### Density of states near the Fermi level and net spin moment per atom across sheets that contain titanium

We look at 9 sheets that contain titanium. Their density of states near the Fermi level and net spin moment per atom were calculated with PBEsol. The code was GPAW 26.7.0.

| crystal | DOS within 0.2 eV of the Fermi level (states/eV per atom) | net moment per atom (μB) |
|---|---|---|
| TiPbPBr | 0.762 | 0.104 |
| TiTaS4 | 0.655 | 0.113 |
| TiVTe4 | 0.596 | 0.194 |
| HfTiMoS6 | 0.570 | 0.102 |
| TiVSe2S2 | 0.567 | 0.086 |
| TiVO4 | 0.566 | 0.167 |
| TiVS4 | 0.549 | 0.034 |
| TiBi3Te6 | 0.530 | 0.100 |
| Ti2Br3Cl3 | 0.451 | 0.250 |

TiPbPBr has the highest density of states near the Fermi level, at 0.762 states/eV per atom. Ti2Br3Cl3 has the lowest, at 0.451 states/eV per atom. Is net spin moment per atom related to density of states near the Fermi level in this table? Not in any clear way.